**Computed electron affinity, minimum direct gap and ionisation energy of sheets that contain selenium**

Below are 11 sheets that contain selenium with their electron affinity, minimum direct gap and ionisation energy. Each value was calculated in GPAW with PBE0@PBE. Structure relaxation was done with r2SCAN+D3(BJ) prior to the calculations listed here.

| crystal | form | electron affinity (eV) | minimum direct gap (eV) | ionisation energy (eV) |
|---|---|---|---|---|
| AlSe | 4 layers | 2.961 | 3.56 | 5.644 |
| InSe | 3 layers | 3.484 | 2.77 | 6.112 |
| HfSeS | 2 layers | 4.383 | 2.52 | 6.647 |
| HfSe2 | 2 layers | 4.324 | 3.10 | 6.358 |
| Zr2Se3S | single layer | 4.430 | 2.23 | 6.567 |
| ZrHf3Se8 | single layer | 4.328 | 2.10 | 6.370 |
| Hf2SeS3 | 2 layers | 4.435 | 2.51 | 6.884 |
| Hf2Se3S | 2 layers | 4.404 | 2.16 | 6.461 |
| GaSe | 3 layers | 3.278 | 2.78 | 6.046 |
| WSe2 | 2 layers | 3.039 | 2.66 | 5.574 |
| As2Se3 | single layer | 3.022 | 3.52 | 6.328 |

- Among these crystals, the electron affinity of Hf2SeS3 is largest, at 4.435 eV. The electron affinity of AlSe is smallest, at 2.961 eV.
- In most cases, the electron affinity is larger where the ionisation energy is higher. This is a tendency, not a rule.
- The trend does not hold for As2Se3 and GaSe. Ionisation energy: 6.328 eV for As2Se3, 6.046 eV for GaSe. Electron affinity: 3.022 eV for As2Se3, 3.278 eV for GaSe. So As2Se3 has the higher ionisation energy, but its electron affinity is smaller.
- 5 crystals in the table contain hafnium. Their mean electron affinity is 4.375 eV, against 3.369 eV for the rest.